**Table of density and lattice parameter a, crystals with the fcc structure**

All values below are calculated results, not measurements: density and lattice parameter a of 14 crystals with the fcc structure, obtained with PBE+D4 using VASP.

```
crystal,density (g/cm³),a (Å)
Ca,1.59,5.51
Cs,1.94,7.69
Al,2.83,3.99
Sc,3.07,4.60
Y,4.70,5.01
Zn,7.49,3.87
Sb,7.76,4.71
Nb,8.40,4.19
Cu,9.22,3.58
Ni,9.22,3.48
Tc,11.36,3.84
Au,18.91,4.11
W,18.94,4.01
Os,22.45,3.83
```

The largest lattice parameter a in the table belongs to Cs (7.69 Å), the smallest to Ni (3.48 Å). Crystals with a larger lattice parameter a tend to have a lower density, though not without exceptions.

Sb goes against this: its lattice parameter a is larger than that of Al (4.71 Å against 3.99 Å), yet its density is higher (7.76 g/cm³ against 2.83 g/cm³). W and Cu are another exception: W has the larger lattice parameter a (4.01 Å against 3.58 Å), yet its density is higher (18.94 g/cm³ against 9.22 g/cm³). Zn and Os have nearly the same lattice parameter a (3.87 Å and 3.83 Å) but clearly different density (7.49 g/cm³ and 22.45 g/cm³).